Computed values for point defects in crystals that contain sodium: maximum gap near the Fermi level, distance to the site's neighbours and change in volume per atom

This table gives 12 point defects in crystals that contain sodium and their maximum gap near the Fermi level, distance to the site's neighbours and change in volume per atom. All values come from PBEsol calculations run in VASP.

| crystal | crystal structure | defect | max. gap near the Fermi level (eV) | mean distance to neighbours (Å) | change in volume (%) |
|---|---|---|---|---|---|
| NaS | P-62m | 5.56% Cl | 0.99 | 2.808 | 0.824 |
| Na2Mg2SbAs | Pmma | Se-doped, cell of 24 atoms | 0.67 | 3.097 | -0.947 |
| NaF | rock salt | K-doped, cell of 32 atoms | 6.10 | 2.474 | 3.566 |
| K3Na3B2S6 | P-1 | Se-doped, cell of 28 atoms | 2.50 | 1.997 | 2.167 |
| NaMnCl3 | R-3 | Al-doped, cell of 30 atoms | 1.73 | 2.371 | -0.984 |
| NaAuO2 | Cmcm | K-doped, cell of 32 atoms | 1.04 | 2.657 | 4.146 |
| RbNaH2O2 | Pm | N-doped, cell of 36 atoms | 0.95 | 1.043 | 0.512 |
| NaLaZr2O6 | Imm2 | Br-doped, cell of 30 atoms | 3.49 | 2.603 | 3.384 |
| Na3BiO4 | P2/c | Zr-doped, cell of 32 atoms | 2.44 | 2.130 | -0.504 |
| Na3ClO | Pm-3m | 25% P | 1.07 | 2.573 | 15.702 |
| NaCuO | I4/mmm | Ni-doped, cell of 36 atoms | 0.72 | 1.779 | -0.199 |
| Na2PdC2 | P-3m1 | P-doped, cell of 30 atoms | 0.52 | 1.594 | 3.798 |

The maximum gap near the Fermi level does not follow the change in volume per atom in any clear way here. The change in volume per atom of Na3ClO with 25% P is 15.702 %. This is the largest value in the table. The change in volume per atom of Al-doped NaMnCl3 is the smallest, at -0.984 %.